Using revPBE in SIESTA 5.4.2, the work function and density of states near the Fermi level were calculated for 10 films with (111) faces, and the results are tabulated below. Structures come from an earlier relaxation with PBEsol.

```
crystal         crystal structure                     film  work function (eV)  DOS within 0.2 eV of the Fermi level (states/eV per atom)
Fe2Co3Ni3(111)                  –   8 Å, Co at the surface                4.64                                                        0.9
Pd(111)                       fcc                   17.9 Å                4.98                                                        2.2
NiSi2(111)                      –  12 Å, Si at the surface                4.39                                                        0.3
Fe2Ni3Pt3(111)                  –   8 Å, Pt at the surface                5.11                                                        0.7
K2MoCl6(111)                Fm-3m                   16.8 Å                5.02                                                        0.6
Fe3Ni(111)             Cu3Au type                    8.1 Å                4.64                                                        1.1
Ni2CuSi3(111)                   –  12 Å, Cu at the surface                3.69                                                        0.3
Fe3Pt(111)             Cu3Au type                    4.2 Å                4.57                                                        1.1
Co(111)                       fcc                   12.0 Å                4.63                                                        0.9
FePd3(111)             Cu3Au type                    8.8 Å                4.75                                                        0.8
```

The data show no evident relation between the density of states near the Fermi level and the work function.